This table holds maximum zone-centre phonon frequency without LO shift, longitudinal speed of sound, minimum direct gap and Debye temperature of 8 crystals of space group I4/mmm. None of it is measured. I calculated everything with r2SCAN in the unnamed plane-wave code.

| crystal | max. phonon at Γ, no LO shift (cm⁻¹) | longitudinal speed of sound (km/s) | minimum direct gap (eV) | elastic Debye temperature (K) |
|---|---|---|---|---|
| YSc2N3 | 604.24 | 8.91 | 0.667 | 776.5 |
| Sc3In2N5 | 630.89 | 7.90 | 0.983 | 675.8 |
| Lu3InN4 | 491.46 | 5.74 | 1.137 | 484.7 |
| Y3InN4 | 476.22 | 7.06 | 1.337 | 572.5 |
| Zr2N2O | 752.79 | 7.07 | 2.388 | 398.8 |
| BaO2 | 909.01 | 4.81 | 2.693 | 345.8 |
| Ba3Sn2O7 | 658.03 | 5.64 | 2.950 | 421.6 |
| K2Na3Cl5 | 238.44 | 4.36 | 5.639 | 277.4 |

Crystals with a larger minimum direct gap mostly have a lower longitudinal speed of sound. One exception: Zr2N2O has a larger minimum direct gap than Lu3InN4, 2.388 eV against 1.137 eV, but its longitudinal speed of sound is higher, 7.07 km/s against 5.74 km/s. YSc2N3 has the highest longitudinal speed of sound in the table, 8.91 km/s. K2Na3Cl5 has the lowest, 4.36 km/s. Averaged over the 5 crystals that contain nitrogen, the longitudinal speed of sound is 7.34 km/s. For the others it is 4.94 km/s.